**Table of electron affinity, ionisation energy, mean nearest-neighbour distance and minimum direct gap for films that contain lithium**

The table lists 10 films that contain lithium with their electron affinity, ionisation energy, mean nearest-neighbour distance and minimum direct gap. We calculate all values with r2SCAN in the unnamed plane-wave code.

```
crystal             crystal structure                     film  electron affinity (eV)  ionisation energy (eV)  mean nearest-neighbour distance (Å)  minimum direct gap (eV)
Li3Al2GaO6(010)                  C2/m                    4.3 Å                     2.6                    5.66                               1.8547                     3.07
LiCuBrCl(11-20)                  P3m1                    7.8 Å                     2.6                    5.40                               2.3155                     2.78
Li5Ga5Te8S2(11-20)                  –   11 Å, S at the surface                     4.2                    5.39                               2.4552                     1.15
Li2SiO3(110)                   Cmc2_1                    9.2 Å                     2.1                    7.12                               1.6849                     5.25
LiSbO3(11-20)                     R-3                   10.4 Å                     4.8                    7.61                               1.9569                     2.85
LiCuS(11-20)                 P6_3/mmc                    9.7 Å                     3.1                    5.64                               2.2934                     2.72
LiZnP(110)                          –  14 Å, Li at the surface                     2.8                    4.23                               2.4402                     1.77
Li2SnN2(11-20)                  P-3m1                    9.8 Å                     3.4                    4.50                               2.0577                     1.19
Li2TaNbO6(11-20)                  R-3                    7.7 Å                     4.0                    7.19                               1.9178                     3.24
LiGaTe2(11-20)                      –  11 Å, Te at the surface                     4.4                    5.43                               2.5762                     1.03
```

The mean nearest-neighbour distance and the minimum direct gap tend to move in opposite directions. A larger mean nearest-neighbour distance usually goes with a smaller minimum direct gap. Li2SnN2(11-20) has a mean nearest-neighbour distance of 2.0577 Å and a minimum direct gap of 1.19 eV. LiCuBrCl(11-20) has a larger mean nearest-neighbour distance, 2.3155 Å. Its minimum direct gap, 2.78 eV, is nonetheless larger. This pair goes against the trend. LiGaTe2(11-20) shows the smallest minimum direct gap, 1.03 eV. Li2SiO3(110) shows the largest, 5.25 eV.